Point defects in crystals that contain copper: calculated substitution energy and distance to the site's neighbours

This table gives the substitution energy and distance to the site's neighbours of 10 point defects in crystals that contain copper, as obtained from MACE-MPA-0 calculations carried out in MACE 0.3.16.

| crystal | crystal structure | defect | substitution energy (eV) | mean distance to neighbours (Å) |
|---|---|---|---|---|
| YCuO2 | R-3m | P-doped, cell of 52 atoms | 6.0 | 2.005 |
| VCu3S4 | P-43m | Ti-doped, cell of 32 atoms | -0.7 | 2.287 |
| CuS | P6_3/mmc | Se-doped, cell of 36 atoms | 0.4 | 2.364 |
| Al3NiCu | P3m1 | Fe-doped, cell of 45 atoms | 0.5 | 2.541 |
| Al6Cu2Ru | P-3m1 | Pd-doped, cell of 36 atoms | -0.8 | 2.574 |
| CuPt | R-3m | Ag-doped, cell of 32 atoms | 0.8 | 2.729 |
| HfCu2P2 | P-3m1 | O-doped, cell of 30 atoms | -1.5 | 2.749 |
| Al2CuIr | Cmme | In-doped, +1.2% biaxial strain in the (010) plane, cell of 32 atoms | 1.8 | 2.781 |
| CuAuSnBi | P3m1 | In-doped, cell of 36 atoms | 0.0 | 2.891 |
| Al4CuPt | I422 | Fe-doped, cell of 24 atoms | 1.0 | 2.935 |

In this table, the substitution energy and the distance to the site's neighbours show no clear relation to each other. The distance to the site's neighbours is largest for Fe-doped Al4CuPt (2.935 Å) and smallest for P-doped YCuO2 (2.005 Å). All defects are treated as neutral. Their energies are given for atoms exchanged with the pure elements.